**Band gaps of crystals of space group P1 that contain oxygen**

Here we compare band gaps for 9 crystals of space group P1 that contain oxygen. The values come from calculations with PBE, run in VASP. The calculations do not give the mean atomic mass. It follows directly from the formula.

```
crystal    band gap (eV)  mean atomic mass (u)
Zr7O16              0.00                    39
Ga2Ge2O3            0.00                    48
Zn3In4O             0.00                    84
Al2O                0.00                    23
Ga2O3               1.48                    37
ZrTiAl2O7           2.14                    28
AlGa3O6             2.42                    33
SiGeO4              4.40                    27
H9O4F               5.15                     7
```

In most cases, the mean atomic mass is lower when the band gap is larger. This is a tendency, not a law. Take AlGa3O6 and Al2O. AlGa3O6 has the larger band gap, 2.42 eV against 0.00 eV. But its mean atomic mass is higher, 33 u against 23 u.

With PBE, calculated band gaps tend to be smaller than measured values.